Each row of the table is one of 6 crystals of four elements, and the columns give the effective electron mass, density, band gap and maximum zone-centre phonon frequency without LO shift. These values were obtained by calculation with PBE+U in SIESTA.

```
crystal    structure  electron mass (mₑ)  density (g/cm³)  band gap (eV)  max. phonon at Γ, no LO shift (cm⁻¹)
HfTiPb2O6      Fm-3m               0.276             9.00            2.5                                795.98
K2TaSbO6       Fm-3m               0.340             6.01            1.7                                831.12
SrCaSn2O6       Imm2               0.356             5.59            1.5                                672.91
CuPb2BrO2       R-3m               0.557             7.04            1.9                                589.55
SrCaHf2O6       Imm2               0.655             7.10            4.1                                791.88
LiCoSeO          R3m               2.739             5.18            1.3                                426.75
```

Sort the rows by effective electron mass and the maximum zone-centre phonon frequency without LO shift mostly drops as you go, so a larger effective electron mass usually means a lower maximum zone-centre phonon frequency without LO shift. K2TaSbO6 and HfTiPb2O6 run against this tendency. K2TaSbO6 has the larger effective electron mass of the two (0.340 mₑ and 0.276 mₑ), while its maximum zone-centre phonon frequency without LO shift is higher (831.12 cm⁻¹ and 795.98 cm⁻¹). Start by finding the ends of the range. K2TaSbO6 has the highest maximum zone-centre phonon frequency without LO shift in the table, 831.12 cm⁻¹, and LiCoSeO has the lowest maximum zone-centre phonon frequency without LO shift, 426.75 cm⁻¹.

We cannot tell from these calculations whether all of the crystals can be made. Some of them exist only on paper.